Elemental crystals: volume per atom and density

Using VASP and r2SCAN+D4, the volume per atom and density were calculated for 18 elemental crystals. The results are tabulated below.

| crystal | structure | volume per atom (Å³) | density (g/cm³) |
|---|---|---|---|
| K | fcc | 75.9 | 0.86 |
| Ca | hcp | 43.0 | 1.55 |
| Ca | Pm-3m | 41.9 | 1.59 |
| I | bcc | 35.3 | 5.97 |
| Sn | diamond | 35.0 | 5.63 |
| Pb | bcc | 30.3 | 11.36 |
| Ge | diamond | 22.6 | 5.33 |
| Hf | fcc | 22.1 | 13.39 |
| Cd | R-3m | 21.5 | 8.68 |
| W | Pm-3m | 18.1 | 16.86 |
| Nb | bcc | 18.0 | 8.56 |
| Ti | P6/mmm | 17.0 | 4.67 |
| Ni | diamond | 16.0 | 6.08 |
| Al | hcp | 15.9 | 2.82 |
| Si | I4_1/amd | 15.0 | 3.10 |
| Si | hcp | 13.4 | 3.47 |
| Ni | bcc | 10.5 | 9.27 |
| B | Pmmn | 8.7 | 2.07 |

The volumes per atom and densities listed here do not follow each other in any evident way. For any crystal, the density follows from two quantities: the mean atomic mass, in u, and the volume per atom, in Å³. Their ratio, multiplied by 1.6605, is the density in g/cm³. The density is highest for W and lowest for K, with values of 16.86 g/cm³ and 0.86 g/cm³ respectively.